Calculated volume per atom and band gap for 8 crystals that contain sulfur are tabulated here. Method: PBE, program: VASP 6.6.1. Unlike the other columns, the mean atomic mass needs no calculation: the formula fixes it. Calculated with PBE, band gaps usually come out smaller than measured.

| crystal | structure | volume per atom (Å³) | mean atomic mass (u) | band gap (eV) |
|---|---|---|---|---|
| Cd7Se5S2 | Immm | 22.91 | 89.0 | 0.00 |
| Ge6Se5S | P2/m | 22.27 | 71.9 | 0.00 |
| Zn3Cd2TeS4 | R3m | 24.19 | 67.7 | 0.00 |
| HfW3S4O4 | Cmmm | 15.23 | 76.9 | 0.00 |
| BiSb3Te4S2 | Cm | 32.24 | 114.9 | 0.35 |
| ZrS2 | I4_1/amd | 24.27 | 51.8 | 0.40 |
| CoSO4 | Cmcm | 11.56 | 25.8 | 0.48 |
| Yb2SeS | P4/mmm | 24.18 | 114.3 | 2.06 |

Knowing the volume per atom of a crystal here says little about its band gap. A similar volume per atom does not ensure a similar band gap: ZrS2 and Yb2SeS have 24.27 Å³ and 24.18 Å³, yet 0.40 eV and 2.06 eV.